## Project table of crystals that contain silicon with density of states at the Fermi level and Young's modulus

This table holds the density of states at the Fermi level and Young's modulus for 6 crystals that contain silicon. None of it is measured: the numbers were computed with r2SCAN, using the unnamed plane-wave code.

| crystal | DOS at the Fermi level (states/eV per atom) | Young's modulus (GPa) |
|---|---|---|
| MoSi2 (I4/mmm) | 0.071 | 454 |
| Cr3Si (Pm-3n) | 0.651 | 424 |
| NiSi (Pmmn) | 0.248 | 207 |
| NiSi2 (fluorite) | 0.268 | 160 |
| SiGe (NiAs type) | 0.331 | 87 |
| VSi (rock salt) | 0.917 | 75 |

Where the density of states at the Fermi level is higher, the Young's modulus is usually lower. Take Cr3Si (density of states at the Fermi level 0.651 states/eV per atom, Young's modulus 424 GPa) and NiSi2 (density of states at the Fermi level 0.268 states/eV per atom, Young's modulus 160 GPa). The first has the higher density of states at the Fermi level, but its Young's modulus is higher, which goes against the trend. The Young's modulus ranges from 75 GPa for VSi up to 454 GPa for MoSi2.